For 7 crystals of space group Im-3, the density, formation energy and lattice parameter a below were calculated with SevenNet-0 in SevenNet 0.13.0. No calculation enters the mean atomic mass, which follows from the formula.

| crystal | density (g/cm³) | mean atomic mass (u) | formation energy (eV/atom) | a (Å) |
|---|---|---|---|---|
| NbAl12 | 3.1 | 32.1 | -0.14 | 7.61 |
| Al12Mo | 3.2 | 32.3 | -0.14 | 7.58 |
| CoP3 | 4.4 | 38.0 | -0.51 | 7.72 |
| Al12W | 3.9 | 39.0 | -0.12 | 7.59 |
| CoAs3 | 6.6 | 70.9 | -0.29 | 8.28 |
| BaFe4Sb12 | 7.6 | 107.2 | -0.21 | 9.26 |
| LaFe4Sb12 | 7.8 | 107.3 | -0.25 | 9.19 |

As a rule, a higher density goes with a larger lattice parameter a in this table. Compare Al12Mo and NbAl12: the density is 3.2 g/cm³ against 3.1 g/cm³, the lattice parameter a 7.58 Å against 7.61 Å, so Al12Mo combines a higher density with a lattice parameter a that is smaller. The 3 crystals that contain aluminium have a mean lattice parameter a of 7.59 Å, the others one of 8.61 Å.